### Formation energy and band gap of crystals of space group P2/m that contain fluorine

This table holds formation energy and band gap for 8 crystals of space group P2/m that contain fluorine. The values come from PBEsol calculations run in GPAW 26.7.0. Unlike the other columns, the mean atomic mass comes from the formula and was not calculated.

| crystal | mean atomic mass (u) | formation energy (eV/atom) | band gap (eV) |
|---|---|---|---|
| BaSrCa2F8 | 38.1 | -3.881 | 6.51 |
| Mg3CdF8 | 28.1 | -3.150 | 4.62 |
| Mn3FeF8 | 31.1 | -2.086 | 0.19 |
| Mn3NiF8 | 31.3 | -2.044 | 0.68 |
| Mn3CuF8 | 31.7 | -2.022 | 0.00 |
| VCuCl2F | 40.9 | -1.047 | 0.00 |
| VCuBr2F | 58.7 | -0.939 | 0.00 |
| VCuI2F | 77.5 | -0.770 | 0.00 |

The 4 crystals that contain copper have a mean band gap of 0.00 eV. The others average 3.00 eV. The formation energy and the band gap tend to move in opposite directions: a higher formation energy usually comes with a smaller band gap. Compare Mn3NiF8 with Mn3FeF8. With -2.044 eV/atom, Mn3NiF8 has a higher formation energy than Mn3FeF8 (-2.086 eV/atom), and still its band gap of 0.68 eV is larger than that of Mn3FeF8, which is 0.19 eV. Calculated with PBEsol, band gaps are typically smaller than measured.